For 7 crystals of space group I4/mcm that contain gold, we calculate the mean nearest-neighbour distances with PET-MAD-S 1.6, running the calculations in UPET, and collect the results in the table below. The mean atomic mass does not come from the calculations. It follows directly from the chemical formula.

```
crystal,mean nearest-neighbour distance (Å),mean atomic mass (u)
Na2Au,2.9569,81.0
RbIn2Au4,2.8660,157.6
Cd2Au,2.8409,140.6
AlAuTe2,2.7824,119.8
Li2Au,2.6758,70.3
AgAuF4,2.0436,63.5
NaAuF4,2.0219,49.3
```

The largest mean nearest-neighbour distance belongs to Na2Au (2.9569 Å) and the smallest to NaAuF4 (2.0219 Å). Crystals with a higher mean atomic mass mostly have a larger mean nearest-neighbour distance as well. The trend does not hold for Cd2Au and Na2Au. The mean atomic mass of Cd2Au (140.6 u) exceeds that of Na2Au (81.0 u), while the mean nearest-neighbour distance of Cd2Au (2.8409 Å) is smaller than the 2.9569 Å of Na2Au.